The values in the following table are the band gap, ionisation energy and electron affinity of 11 films that contain tellurium. I obtained them from PBE+D3 calculations carried out in GPAW 26.7.0. The structures used here had been relaxed beforehand with PBEsol, not with the method of the calculations themselves.

| crystal | crystal structure | film | band gap (eV) | ionisation energy (eV) | electron affinity (eV) |
|---|---|---|---|---|---|
| GeTe2O6(010) | P2_1/c | 13.8 Å | 2.43 | 6.438 | 4.011 |
| Zn2TeSe(11-20) | P3m1 | 4.1 Å | 2.74 | 5.750 | 3.009 |
| MgTe(10-10) | P6_3mc | 11.8 Å | 1.91 | 5.749 | 3.836 |
| Cd3TeSeS(010) | Cm | 8.7 Å | 1.53 | 5.620 | 4.091 |
| Zn2TeS(11-20) | P3m1 | 8.1 Å | 2.02 | 5.464 | 3.444 |
| Cd2SnTeSe2(11-20) | P-3m1 | 4.2 Å | 1.40 | 5.255 | 3.851 |
| CdTe(110) | zinc blende | 11.5 Å | 1.36 | 5.216 | 3.860 |
| HgZnTe2(11-20) | P3m1 | 8.9 Å | 1.38 | 5.192 | 3.811 |
| Zn3TeSe2(110) | – | 12 Å, Te at the surface | 1.50 | 5.019 | 3.519 |
| KAlTe2(101) | I4/mcm | 10.7 Å | 1.91 | 4.750 | 2.837 |
| BiSbTe2Se(010) | Cm | 6.4 Å | 0.20 | 4.366 | 4.162 |

On the whole, the band gap is larger where the ionisation energy is higher. The band gap of Cd2SnTeSe2(11-20) is smaller than that of KAlTe2(101) (1.40 eV against 1.91 eV), even though Cd2SnTeSe2(11-20) has the higher ionisation energy (5.255 eV against 4.750 eV). No crystal here exceeds the band gap of Zn2TeSe(11-20), which is 2.74 eV, and none falls below that of BiSbTe2Se(010), which is 0.20 eV.